### Crystals that contain magnesium and their effective electron mass and band gap

The table below lists the effective electron mass and band gap of 8 crystals that contain magnesium, calculated with r2SCAN in GPAW. The crystal structures were relaxed beforehand with another method, PBEsol. The mean atomic mass is not a calculated result. It follows directly from the formula.

```
crystal,electron mass (mₑ),mean atomic mass (u),band gap (eV)
MgTe3 (P-42_1m),0.2,102,0.82
MgCdTe2 (P3m1),0.1,98,1.91
MgCd3Te2Se2 (Pm),0.1,97,1.00
MgCd3Se2S2 (Cm),0.2,73,1.55
Mg3Zn2CdSe6 (P3m1),0.2,66,1.88
MgFePbH6 (F-43m),0.9,33,1.15
Mg2SiO4 (spinel),0.4,20,5.97
K2MgH4 (I4/mmm),0.5,15,4.10
```

As a rule, the higher the mean atomic mass, the smaller the band gap, though not without exceptions. MgFePbH6 and MgCdTe2 break the rule: MgCdTe2 has a higher mean atomic mass (98 u against 33 u) and still a larger band gap (1.91 eV against 1.15 eV). The band gap ranges from 0.82 eV for MgTe3 up to 5.97 eV for Mg2SiO4.